Computed lattice parameter a and formation energy in crystals of space group Pmmn that contain nitrogen

This table holds the lattice parameter a and formation energy of 11 crystals of space group Pmmn that contain nitrogen. All values were computed in UPET 0.3.1 at the PET-MAD-S 1.6 level.

```
crystal     a (Å)  formation energy (eV/atom)
Hf2CN      3.2383                       -1.60
ScGaN2     3.0666                       -1.20
Ti2NbN3    3.0182                       -1.72
ScAlN2     2.9893                       -1.78
TaNbN2     3.0772                       -1.12
Sc4AlInN6  4.5068                       -1.65
Ti2CN      3.0248                       -1.57
ScTiN2     3.0722                       -2.12
Nb2CN      3.1491                       -0.94
YScN2      3.3106                       -2.06
ScInN2     3.2374                       -1.07
```

The formation energies do not follow the lattice parameters a in any clear way in these data. Down the group, the lattice parameter a grows step by step: ScAlN2 2.9893 Å, ScGaN2 3.0666 Å, ScInN2 3.2374 Å.